# How crystals of space group R-3m that contain fluorine compare in effective electron mass and minimum direct gap

What follows are the calculated effective electron mass and minimum direct gap of 6 crystals of space group R-3m that contain fluorine. The method was PBE, and the program was Quantum ESPRESSO. The crystal structures were relaxed beforehand with PBEsol. The mean atomic mass needs no simulation. Each formula determines it.

```
crystal  electron mass (mₑ)  mean atomic mass (u)  minimum direct gap (eV)
RbYF4                  0.53                    42                      7.3
RbIF2                  1.45                    63                      2.7
CsIF2                  0.99                    74                      2.7
CsYF4                  0.48                    50                      7.3
CaPbF4                 0.58                    54                      5.0
NaYF4                  0.57                    31                      6.9
```

There is a clear tendency here. The effective electron mass is usually smaller when the minimum direct gap is larger. Among the crystals, 3 contain yttrium. Their mean minimum direct gap is 7.2 eV, compared with 3.5 eV for the others.